Crystals that contain silicon: densities of states near the Fermi level

For this table I ran CP2K with PBE on 12 crystals that contain silicon and took their densities of states near the Fermi level from the output. I added the mean atomic mass for comparison, but it comes straight from the formula rather than from the calculations.

```
crystal             DOS within 0.2 eV of the Fermi level (states/eV per atom)  mean atomic mass (u)
CoNiPtSi6 (I4mm)                                                         0.16                    53
HfTi3Si4 (Pm)                                                            0.30                    54
CoNiSi4Ge2 (Pm)                                                          0.39                    47
TaIrSi2 (Pmn2_1)                                                         0.39                   107
VNiIr2Si4 (P4/mmm)                                                       0.41                    76
Ni6Si2B (P-62m)                                                          0.46                    47
ZnCoSi2As2 (R3m)                                                         0.49                    55
Zr3PtSi4 (Pm)                                                            0.52                    73
LuNi2Si2 (I4/mmm)                                                        0.61                    70
NiRuSi3 (I4mm)                                                           0.63                    49
Ni2Pt2SiGe (P-6m2)                                                       0.63                   101
NbVSiC (P4/mmm)                                                          0.66                    46
```

I can't find any clear relation between mean atomic mass and density of states near the Fermi level in this table. The 3 crystals that contain cobalt have a mean density of states near the Fermi level of 0.35 states/eV per atom. For the others it is 0.51 states/eV per atom. I get the highest density of states near the Fermi level for NbVSiC (0.66 states/eV per atom) and the lowest density of states near the Fermi level for CoNiPtSi6 (0.16 states/eV per atom).